# Table of crystals that contain oxygen with maximum atomic spin moments

The following table holds maximum atomic spin moments of 15 crystals that contain oxygen, as computed with HSE06 in the unnamed code. The structures come from an earlier relaxation with LDA, a different method from the one used here. The column of mean atomic mass comes from the chemical formula alone.

<table>
<tr><th>crystal</th><th>structure</th><th>mean atomic mass (u)</th><th>max. spin moment of an atom (μB)</th></tr>
<tr><td>TiNbV2O8</td><td>Imm2</td><td>30.9</td><td>1.3</td></tr>
<tr><td>BaSr2Co3O6</td><td>C2</td><td>48.8</td><td>2.3</td></tr>
<tr><td>MnMoO4</td><td>P2/c</td><td>35.8</td><td>2.6</td></tr>
<tr><td>ZrTiV2O8</td><td>Imm2</td><td>30.7</td><td>0.8</td></tr>
<tr><td>La2MnCoO6</td><td>Fm-3m</td><td>48.8</td><td>3.0</td></tr>
<tr><td>BaSrRu2O6</td><td>Imm2</td><td>52.3</td><td>1.1</td></tr>
<tr><td>TiTaNbVO8</td><td>Cm</td><td>41.7</td><td>1.4</td></tr>
<tr><td>La2CoRuO6</td><td>Fm-3m</td><td>53.4</td><td>2.6</td></tr>
<tr><td>V2Mn2O7</td><td>C2/m</td><td>29.4</td><td>3.9</td></tr>
<tr><td>HfTiV2O8</td><td>Imm2</td><td>38.0</td><td>0.8</td></tr>
<tr><td>TiAl2BiO6</td><td>P4/mmm</td><td>40.7</td><td>0.9</td></tr>
<tr><td>BaEuTi2O6</td><td>I-42m</td><td>48.1</td><td>6.7</td></tr>
<tr><td>CaEuTi2O6</td><td>I-42m</td><td>38.4</td><td>6.6</td></tr>
<tr><td>Sr6MgCdIr2O12</td><td>R32</td><td>56.3</td><td>0.5</td></tr>
<tr><td>SrEuTi2O6</td><td>I-42m</td><td>43.1</td><td>6.7</td></tr>
</table>

For this set, knowing the mean atomic mass tells us little about the maximum atomic spin moment. Averaged over the 3 crystals that contain europium, the maximum atomic spin moment is 6.7 μB, against 1.8 μB for the rest. BaSr2Co3O6 matches BaEuTi2O6 closely in mean atomic mass (48.8 u against 48.1 u) but not in maximum atomic spin moment, where it has 2.3 μB against 6.7 μB.

These calculations do not show whether all of these crystals can be made, and some exist only on paper.